Point defects in crystals that contain titanium: calculated density of states near the Fermi level, distance to the site's neighbours and change in volume per atom

The following table summarises the density of states near the Fermi level, distance to the site's neighbours and change in volume per atom of 7 point defects in crystals that contain titanium, each calculated with r2SCAN as implemented in VASP.

| crystal | crystal structure | defect | DOS within 0.4 eV of the Fermi level (states/eV per atom) | mean distance to neighbours (Å) | change in volume (%) |
|---|---|---|---|---|---|
| TiSb2 | I4/mcm | Mg-doped, cell of 24 atoms | 0.43 | 3.03 | 1.952 |
| ZrHfTi2Si4 | Pm | 25% In | 0.47 | 2.81 | 8.748 |
| Ti5Si3 | P6_3/mcm | 10% Nb | 0.70 | 3.00 | 0.217 |
| Ti4WC5 | R-3m | 25% Nb | 0.29 | 2.21 | 2.110 |
| Ti4As3 | I-43d | Mn-doped, cell of 28 atoms | 0.71 | 2.73 | 0.278 |
| Na2TiCuS4 | P-6m2 | 6.25% Cl | 0.46 | 2.41 | 0.639 |
| Ti | hcp | 5.56% Ga | 1.09 | 2.86 | -1.228 |

In most cases, a larger change in volume per atom goes together with a lower density of states near the Fermi level. A comparison of ZrHfTi2Si4 with 25% In with Mg-doped TiSb2 runs against this tendency: ZrHfTi2Si4 with 25% In has a larger change in volume per atom (8.748 % against 1.952 %), and yet its density of states near the Fermi level, 0.47 states/eV per atom, is higher than the 0.43 states/eV per atom of Mg-doped TiSb2. The change in volume per atom ranges from -1.228 % for Ti with 5.56% Ga to 8.748 % for ZrHfTi2Si4 with 25% In.